# Crystals of space group Fm-3m that contain chlorine: maximum zone-centre phonon frequency without LO shift, minimum optical phonon frequency and lattice parameter a

The values of maximum zone-centre phonon frequency without LO shift, minimum optical phonon frequency and lattice parameter a shown here for 8 crystals of space group Fm-3m that contain chlorine were obtained from calculations with PBEsol, run in SIESTA. The mean atomic mass depends only on the formula of a crystal and is therefore not part of the calculated results.

```
crystal	mean atomic mass (u)	max. phonon at Γ, no LO shift (cm⁻¹)	min. optical phonon at Γ (cm⁻¹)	a (Å)
Na2PbClF6	40.26	451	-115.83	9.340
K2PbClF6	43.48	451	-107.05	9.411
Rb2PbClF6	52.76	451	-74.57	9.480
Rb2TiCl6	47.94	337	65.00	9.732
Rb2NbCl6	52.95	340	60.67	9.780
Rb2PbCl6	65.65	270	-25.21	10.047
Cs2PdCl6	64.99	336	54.71	10.076
Rb2SnCl6	55.82	303	39.98	10.129
```

The lattice parameter a ranges from 9.340 Å for Na2PbClF6 to 10.129 Å for Rb2SnCl6. In most pairs of crystals, the one with the larger lattice parameter a also has the higher mean atomic mass. The tendency does not hold for Rb2SnCl6 and Rb2PbCl6. Although the lattice parameter a of Rb2SnCl6 is larger (10.129 Å compared with 10.047 Å), its mean atomic mass of 55.82 u is lower than the 65.65 u of Rb2PbCl6. The lattice parameter a rises steadily along Na2PbClF6 9.340 Å, K2PbClF6 9.411 Å, Rb2PbClF6 9.480 Å, a series in which one element moves down its group of the periodic table. Of the crystals in the table, 3 contain fluorine. Their mean lattice parameter a is 9.410 Å, against 9.953 Å for the others.

A negative entry in the phonon frequency table marks an imaginary mode. Where such a mode appears, the structure is not stable in this form. Whether every crystal considered here can be made is not something these calculations can establish, and some exist only on paper.